### Computed maximum zone-centre phonon frequency without LO shift and density for crystals of space group I4/mmm

The table lists the maximum zone-centre phonon frequency without LO shift and density of 13 crystals of space group I4/mmm, calculated with MACE-MPA-0 in MACE.

| crystal | max. phonon at Γ, no LO shift (cm⁻¹) | density (g/cm³) |
|---|---|---|
| Hf2Cd | 130.9 | 11.7 |
| YAg2 | 148.6 | 7.7 |
| NiAg3 | 172.1 | 9.8 |
| CuPt8 | 172.2 | 19.6 |
| AlAu2 | 173.3 | 13.8 |
| CuPd2 | 201.3 | 10.6 |
| MgReBiSb | 218.0 | 9.9 |
| Ni2Pt | 239.6 | 13.7 |
| Al2Mo | 263.1 | 5.5 |
| YNbSi4 | 322.3 | 4.3 |
| CeCu2Si2 | 408.5 | 6.5 |
| ZrV2Si2 | 445.2 | 5.4 |
| BaBe2P2 | 564.6 | 3.9 |

Where the density is higher, the maximum zone-centre phonon frequency without LO shift is usually lower. The trend does not hold for Ni2Pt compared with YAg2. With a density of 13.7 g/cm³ against 7.7 g/cm³, Ni2Pt still has the higher maximum zone-centre phonon frequency without LO shift, 239.6 cm⁻¹ against 148.6 cm⁻¹. Averaged over the 3 crystals that contain silicon, the maximum zone-centre phonon frequency without LO shift is 392.0 cm⁻¹, against 228.4 cm⁻¹ for the rest.